A computational survey of formation energy, mean nearest-neighbour distance and density in crystals of space group Fm-3m that contain oxygen

Here I report calculated formation energy, mean nearest-neighbour distance and density for 15 crystals of space group Fm-3m that contain oxygen. All values come from SevenNet-l3i5 calculations carried out in SevenNet 0.13.0.

```
crystal    formation energy (eV/atom)  mean nearest-neighbour distance (Å)  density (g/cm³)
Ba2ZnReO6                       -2.13                                 2.16              7.5
SrCaHf2O6                       -3.31                                 2.23              6.9
Sr2ZrSnO6                       -2.71                                 2.24              5.6
SnAsO3                          -0.88                                 2.09              6.3
Ba2ScNbO6                       -3.07                                 2.23              5.8
KLaTi2O6                        -3.00                                 2.13              5.0
MgPb2TeO6                       -1.45                                 2.14              8.4
Mg2HfTiO6                       -2.55                                 2.11              5.0
Ba2LaNbO6                       -2.96                                 2.27              5.9
CsLiTa2O6                       -2.44                                 2.20              7.4
PbAsO3                          -1.00                                 2.11              8.5
CaAsO3                          -1.81                                 2.06              4.5
Ba2YNbO6                        -3.04                                 2.25              5.8
Sr2MgTeO6                       -2.30                                 2.13              5.5
AlSn2BiO6                       -1.28                                 2.12              7.2
```

SnAsO3 shows the highest formation energy in the table, -0.88 eV/atom, while SrCaHf2O6 shows the lowest, -3.31 eV/atom. Across the table, the mean nearest-neighbour distance and the formation energy broadly move in opposite directions.

Compare MgPb2TeO6 and Mg2HfTiO6. The mean nearest-neighbour distance of MgPb2TeO6 is larger (2.14 Å against 2.11 Å), but its formation energy is higher (-1.45 eV/atom against -2.55 eV/atom), contrary to the tendency. Down the group, the formation energy grows at each step: Ba2ScNbO6 -3.07 eV/atom, Ba2YNbO6 -3.04 eV/atom, Ba2LaNbO6 -2.96 eV/atom.